Using the unnamed code and r2SCAN+D3(BJ), we determined the electron affinity and surface energy of 10 films that contain germanium. The table summarizes these results.

```
crystal          crystal structure    film  electron affinity (eV)  surface energy (J/m²)
Ag2GeTeS2(010)                Imm2  17.8 Å                    4.64                  0.417
Ag2HgGeSe4(100)              I-42m  11.8 Å                    5.08                  0.536
Zn2GeSnAs4(100)                I-4  11.5 Å                    4.61                  1.049
ThGeO4(110)               I4_1/amd  12.8 Å                    3.15                  1.339
GeO2(10-11)                 P3_121   6.9 Å                    5.70                  1.483
SiGeO4(010)                   Cmmm   9.2 Å                    5.01                  1.617
MgGeN2(11-20)                 P3m1   4.9 Å                    4.18                  1.654
Ga2SiGeO7(010)                  Cm  12.2 Å                    4.63                  1.698
ZnGeO3(10-11)                  R-3  16.5 Å                    4.83                  1.803
SiGeSnN4(010)               P2_1/m   7.8 Å                    5.38                  2.192
```

The surface energy and the electron affinity did not follow each other in any evident way. The electron affinity ranged from 3.15 eV for ThGeO4(110) to 5.70 eV for GeO2(10-11).